We begin with a table of 11 films that contain gallium and their mean nearest-neighbour distance and band gap. The values come from calculations with PBEsol, carried out in VASP.

| crystal | crystal structure | film | mean nearest-neighbour distance (Å) | band gap (eV) |
|---|---|---|---|---|
| GaN(001) | rock salt | 6.3 Å | 2.0889 | 0.00 |
| GaAu(001) | – | 9 Å, Ga at the surface | 2.6066 | 0.00 |
| LaGaSb2(110) | C222_1 | 12.8 Å | 2.8468 | 0.00 |
| Ga2BiSb(110) | – | 9 Å, Bi at the surface | 2.6532 | 0.27 |
| GaSb(110) | – | 9 Å, Sb at the surface | 2.6389 | 0.49 |
| AlGaInAs3(010) | Imm2 | 10.3 Å | 2.4802 | 0.65 |
| GaIn4As4P(100) | I-4m2 | 4.2 Å | 2.5132 | 1.17 |
| Ga2In3Sb2As3(11-20) | R3m | 4.3 Å | 2.5446 | 1.28 |
| GaIn2As3(100) | Imm2 | 4.2 Å | 2.4736 | 1.51 |
| AlGaAsN(11-20) | R3m | 3.6 Å | 1.9716 | 2.12 |
| Ga2PN(100) | Pmn2_1 | 3.5 Å | 1.9465 | 2.61 |

Crystals with a larger band gap tend to have a smaller mean nearest-neighbour distance. The tendency is not without exceptions. Compare Ga2In3Sb2As3(11-20) with GaN(001): the band gap of Ga2In3Sb2As3(11-20), 1.28 eV, is larger than the 0.00 eV of GaN(001), and yet the mean nearest-neighbour distance of Ga2In3Sb2As3(11-20), 2.5446 Å, is larger than that of GaN(001), 2.0889 Å. On average, the band gap is 1.58 eV for the 3 crystals that contain nitrogen and 0.67 eV for the rest.